### Films with (100) faces: calculated maximum atomic spin moment, work function and density of states near the Fermi level

We calculated maximum atomic spin moment, work function and density of states near the Fermi level for 7 films with (100) faces. The method was LDA, and the program was SIESTA 5.4.2. The geometries used here were relaxed with PBE first.

| crystal | crystal structure | film | max. spin moment of an atom (μB) | work function (eV) | DOS within 0.2 eV of the Fermi level (states/eV per atom) |
|---|---|---|---|---|---|
| Fe2Co5(100) | C2/m | 7.9 Å | 2.951 | 4.1 | 1.325 |
| Fe2CoNi(100) | Imm2 | 4.9 Å | 2.986 | 4.2 | 1.005 |
| FeCoNi(100) | I4mm | 5.0 Å | 2.892 | 4.4 | 1.313 |
| Mn2GaSi(100) | Pmn2_1 | 5.8 Å | 3.415 | 4.6 | 0.637 |
| Fe2As(100) | P4/nmm | 7.3 Å | 2.538 | 4.7 | 1.124 |
| Ni2Au(100) | C2/m | 13.1 Å | 0.665 | 5.3 | 1.643 |
| VO2(100) | P4_2/mnm | 11.5 Å | 1.218 | 6.0 | 0.532 |

- The maximum atomic spin moment ranges from 0.665 μB for Ni2Au(100) to 3.415 μB for Mn2GaSi(100).
- The maximum atomic spin moment and the work function tend to move in opposite directions.
- The tendency does not hold for Mn2GaSi(100) and Fe2Co5(100). Mn2GaSi(100) has a larger maximum atomic spin moment (3.415 μB vs. 2.951 μB). Its work function is nonetheless larger (4.6 eV vs. 4.1 eV).